## Crystals that contain indium compared by minimum direct gaps

The minimum direct gaps of 9 crystals that contain indium were calculated with PBEsol in GPAW 26.7.0 and are gathered in the table that follows. Atomic positions and cells were taken from a prior relaxation with PBE. No calculation lies behind the mean atomic mass, which is determined by the composition given in the formula.

```
crystal,structure,minimum direct gap (eV),mean atomic mass (u)
AlGaIn2P4,P3m1,0.62,56
AlIn3P4,Amm2,0.84,62
YAl2In3N6,Cm,0.92,48
Ga3InN4,C2/m,0.94,48
AlGaInP3,P3m1,0.97,51
MgZnIn4O8,F-43m,1.40,48
GaInSn2O6,R3,1.43,52
Al3InO6,R3,3.52,29
Sc2AlInO6,R3,3.76,33
```

On the whole, the mean atomic mass runs against the minimum direct gap. Where the minimum direct gap is larger, the mean atomic mass is usually lower. Among the crystals that break the pattern are GaInSn2O6 and YAl2In3N6, where a larger minimum direct gap for GaInSn2O6 (1.43 eV against 0.92 eV) goes with a higher mean atomic mass (52 u against 48 u). Whether every one of these crystals can be synthesised is not something these calculations reveal, and some are known only as hypothetical structures.